All values of gap between filled and empty levels and maximum atomic spin moment in the table refer to 8 point defects in crystals that contain silicon and were computed with SIESTA 5.4.2 at the revPBE level. The crystal structures used in these calculations had previously been relaxed at the PBE level.

| crystal | crystal structure | defect | gap between filled and empty levels (eV) | max. spin moment of an atom (μB) |
|---|---|---|---|---|
| Y2Si2O7 | C2/m | Y interstitial, cell of 34 atoms | 0.04 | 0.2 |
| Si3Ge3N8 | P-6 | C-doped, cell of 42 atoms | 0.78 | 0.7 |
| HfSi2SnO8 | I-4m2 | Sn vacancy, cell of 47 atoms | 0.00 | 0.4 |
| ZrHfSi2O8 | I-4m2 | Si vacancy (site 1 of 2), cell of 35 atoms | 0.00 | 0.8 |
| SiGeO4 | Cmmm | Fe-doped, cell of 24 atoms | 0.41 | 1.6 |
| LuYSi2O7 | C2 | 7.14% N | 0.74 | 0.7 |
| SiO2 | C2 | Sb-doped, cell of 24 atoms | 0.75 | 0.4 |
| Si3N4 | I-43d | 6.25% C | 0.95 | 0.5 |

Within this table, the maximum atomic spin moment and the gap between filled and empty levels show no clear relation to each other.